The table lists maximum gap near the Fermi level and distance to the site's neighbours for 9 gallium-doped crystals, calculated with PBEsol in VASP 6.6.1.

| crystal | crystal structure | defect | max. gap near the Fermi level (eV) | mean distance to neighbours (Å) |
|---|---|---|---|---|
| Si5GeN8 | Pm | Ga-doped, cell of 28 atoms | 3.74 | 1.87 |
| MgSiN2 | I-42d | Ga-doped, cell of 40 atoms | 3.25 | 2.01 |
| ScZnInO4 | R3m | Ga-doped, cell of 28 atoms | 1.76 | 1.91 |
| SiC | P6_3mc | Ga-doped, cell of 48 atoms | 1.65 | 1.99 |
| AlSb | zinc blende | Ga-doped, cell of 32 atoms | 0.98 | 2.66 |
| AlInAsP | Pmm2 | Ga-doped, cell of 24 atoms | 0.64 | 2.40 |
| Zn2TeSe | P-4m2 | Ga-doped, cell of 32 atoms | 0.64 | 2.64 |
| Si | diamond | Ga-doped, cell of 54 atoms | 0.37 | 2.37 |
| AlInAs2 | R3m | Ga-doped, cell of 32 atoms | 0.30 | 2.50 |

A larger distance to the site's neighbours tends to go with a smaller maximum gap near the Fermi level in this set. The trend breaks for Ga-doped AlSb and Ga-doped Si. Although the distance to the site's neighbours of Ga-doped AlSb is larger, at 2.66 Å against 2.37 Å, its maximum gap near the Fermi level of 0.98 eV is larger than the 0.37 eV of Ga-doped Si. Ga-doped MgSiN2 and Ga-doped SiC have nearly the same distance to the site's neighbours, 2.01 Å and 1.99 Å, but clearly different maximum gaps near the Fermi level, 3.25 eV and 1.65 eV.